The table lists the bulk modulus, volume per atom, Debye temperature and estimated Vickers hardness of 6 crystals that contain tin, calculated with PET-OMat-S in UPET 0.3.1.

\begin{tabular}{lrrrrr}
\hline
crystal & structure & bulk modulus (GPa) & volume per atom (Å³) & elastic Debye temperature (K) & estimated Vickers hardness (GPa) \\
\hline
SiGe7Sn2 & Imm2 & 51.9 & 25.887 & 297.00 & 5 \\
Si3Ge3Sn2 & Pm & 57.7 & 25.376 & 324.18 & 6 \\
Si3Ge5Sn2 & Cm & 58.1 & 24.829 & 329.23 & 6 \\
Ge2SnN4 & Cc & 145.7 & 12.923 & 497.92 & 11 \\
Si3Ge4SnC8 & Fmm2 & 171.3 & 11.976 & 760.92 & 22 \\
Si5SnC6 & P3m1 & 183.2 & 11.412 & 906.14 & 24 \\
\hline
\end{tabular}

Ordered by bulk modulus, the crystals fall in exactly the reverse sequence of their order by volume per atom. Of all entries, SiGe7Sn2 has the largest volume per atom, at 25.887 Å³. Si5SnC6 has the smallest, at 11.412 Å³.